# Mean nearest-neighbour distance and minimum direct gap across a set of crystals that contain oxygen

The table covers 13 crystals that contain oxygen. For each one it lists the mean nearest-neighbour distance and minimum direct gap, as calculated in SIESTA with vdW-DF-C09.

| crystal | mean nearest-neighbour distance (Å) | minimum direct gap (eV) |
|---|---|---|
| BaSrSeO (P4/mmm) | 2.9271 | 1.8 |
| Ba2ZrSnO6 (P4/mmm) | 2.2532 | 2.2 |
| CdSn3O4 (C2/m) | 2.2214 | 1.0 |
| CsO (Immm) | 2.1936 | 2.1 |
| Na2O (Pn-3m) | 2.1732 | 0.7 |
| Sr2SnO4 (I4/mmm) | 2.1543 | 2.8 |
| LiRhO2 (R-3m) | 2.0888 | 1.4 |
| ZrO2 (P2_1/c) | 2.0850 | 3.7 |
| HfO2 (P2_1/c) | 2.0725 | 4.1 |
| ScGaO3 (R3c) | 1.9682 | 3.7 |
| GeSnO4 (Cmmm) | 1.9502 | 0.3 |
| ZnO (P4_2/mnm) | 1.9349 | 0.9 |
| RuO4 (C2/c) | 1.7094 | 2.2 |

- Sorting the table by mean nearest-neighbour distance does not put the minimum direct gap in any recognisable order.
- Of all the crystals listed, HfO2 has the largest minimum direct gap (4.1 eV) and GeSnO4 the smallest (0.3 eV).
- With 1.9682 Å and 1.9502 Å, ScGaO3 and GeSnO4 are almost equal in mean nearest-neighbour distance, yet the minimum direct gap is 3.7 eV for ScGaO3 and 0.3 eV for GeSnO4.